Listed below are the density of states near the Fermi level, volume per atom and Fermi velocity of 9 crystals that contain carbon, as obtained from calculations at the rev-vdW-DF2 level with VASP.

| crystal | DOS within 0.2 eV of the Fermi level (states/eV per atom) | volume per atom (Å³) | mean Fermi velocity (×10⁵ m/s) |
|---|---|---|---|
| BeSnTeC (R3m) | 0.57 | 18.084 | 7.0 |
| TiWCN (R3m) | 0.35 | 10.055 | 6.0 |
| TiC (rock salt) | 0.15 | 10.069 | 5.6 |
| WC (R3m) | 0.42 | 10.470 | 4.4 |
| GePbCS (P3m1) | 0.50 | 18.997 | 5.3 |
| HfTiC (R3m) | 0.60 | 14.548 | 3.2 |
| CO (zinc blende) | 0.29 | 10.257 | 4.2 |
| Se2C (CdI2 type) | 0.62 | 16.663 | 5.8 |
| HfSiSnC (Pmm2) | 0.71 | 18.255 | 3.4 |

- Crystals with a larger volume per atom tend to have a higher density of states near the Fermi level as well, although the trend is not without exceptions.
- One departure from the trend concerns GePbCS and Se2C. With 18.997 Å³ against 16.663 Å³, GePbCS has the larger volume per atom, but its density of states near the Fermi level (0.50 states/eV per atom) is lower than that of Se2C (0.62 states/eV per atom).
- The mean volume per atom is 11.557 Å³ for the 3 entries that contain titanium and 15.454 Å³ for all other entries.
- The volume per atom ranges from 10.055 Å³ for TiWCN to 18.997 Å³ for GePbCS.

It should be kept in mind that such calculations do not show whether every one of these crystals can be synthesised. Some are known only on paper.